Density, volume per atom and density of states near the Fermi level computed for crystals of space group Imm2 that contain carbon

Values of density, volume per atom and density of states near the Fermi level for 20 crystals of space group Imm2 that contain carbon follow. They were calculated with PBEsol in GPAW 26.7.0. Unlike the other columns, the mean atomic mass is taken from the formula.

| crystal | density (g/cm³) | volume per atom (Å³) | mean atomic mass (u) | DOS within 0.2 eV of the Fermi level (states/eV per atom) |
|---|---|---|---|---|
| Ge3C2 | 5.9 | 13.665 | 48 | 0.084 |
| Si3Ge2C | 3.9 | 16.948 | 40 | 0.086 |
| GeSn3C2 | 6.5 | 19.345 | 75 | 0.104 |
| Si5Ge3C2 | 4.0 | 16.024 | 38 | 0.106 |
| Si3Sn2C | 4.5 | 20.394 | 56 | 0.136 |
| Si3C | 2.7 | 14.738 | 24 | 0.160 |
| GePb3C2 | 9.0 | 22.103 | 120 | 0.160 |
| W3MoC4 | 14.1 | 10.252 | 87 | 0.163 |
| Si5Ge2C3 | 3.9 | 13.819 | 32 | 0.164 |
| WMoC2 | 12.3 | 10.213 | 76 | 0.182 |
| SnC3 | 6.2 | 10.413 | 39 | 0.228 |
| Si2Ge2SnC | 4.8 | 19.123 | 55 | 0.242 |
| Zr3Hf2SiCN3 | 9.0 | 13.213 | 71 | 0.315 |
| GeSnC | 6.5 | 17.206 | 68 | 0.318 |
| HfTa3WC5 | 14.5 | 11.030 | 97 | 0.329 |
| HfTaMoC3 | 12.3 | 11.066 | 82 | 0.381 |
| Ta3VWC5 | 13.3 | 10.449 | 84 | 0.446 |
| Hf2Nb3SiCN3 | 9.7 | 12.243 | 72 | 0.474 |
| TaMoC2 | 11.6 | 10.727 | 75 | 0.589 |
| TaNbC2 | 10.9 | 11.313 | 74 | 0.812 |

Of all entries, HfTa3WC5 has the highest density and Si3C the lowest density, at 14.5 g/cm³ and 2.7 g/cm³. Crystals with a higher mean atomic mass mostly have a higher density.

The trend does not hold for GePb3C2 and WMoC2. GePb3C2 has the higher mean atomic mass, 120 u against 76 u, but its density is lower, 9.0 g/cm³ against 12.3 g/cm³. More room per atom makes GePb3C2 less dense than WMoC2, although its atoms are heavier. The volumes per atom are 22.103 Å³ and 10.213 Å³. Although GeSn3C2 and WMoC2 have almost equal mean atomic mass (75 u, 76 u), the density is 6.5 g/cm³ for GeSn3C2 and 12.3 g/cm³ for WMoC2. The mean density is 13.6 g/cm³ among the 4 crystals that contain tungsten and 7.0 g/cm³ among the others.

The calculations leave open whether every crystal here can be made. Some exist only on paper.